# Table of mean nearest-neighbour distance and minimum direct gap: crystals that contain lithium

Listed below are 7 crystals that contain lithium together with their mean nearest-neighbour distance and minimum direct gap. The values come from MS-B86bl calculations performed in VASP. The mean atomic mass given in the table is derived from the composition alone.

| crystal | mean atomic mass (u) | mean nearest-neighbour distance (Å) | minimum direct gap (eV) |
|---|---|---|---|
| LiNbO3 (R3c) | 29.6 | 1.916 | 4.004 |
| LiAlTe2 (I-42d) | 72.3 | 2.687 | 2.830 |
| LiAlO2 (I-42d) | 16.5 | 1.839 | 5.699 |
| LiNbS3 (R3c) | 39.2 | 2.352 | 1.295 |
| LiAlSe2 (I-42d) | 48.0 | 2.458 | 3.604 |
| LiAlS2 (I-42d) | 24.5 | 2.323 | 4.146 |
| LiNbSe3 (R3c) | 67.4 | 2.478 | 1.021 |

- Of all entries, LiAlTe2 shows the largest mean nearest-neighbour distance (2.687 Å). At the other end stands LiAlO2, with 1.839 Å.
- In general, the mean atomic mass rises with the mean nearest-neighbour distance, though not in every case.
- One departure concerns LiAlS2 and LiNbO3. The mean nearest-neighbour distance is 2.323 Å for LiAlS2 and 1.916 Å for LiNbO3, while the mean atomic mass is 24.5 u and 29.6 u respectively, so the mean atomic mass of LiAlS2 is lower despite the larger mean nearest-neighbour distance.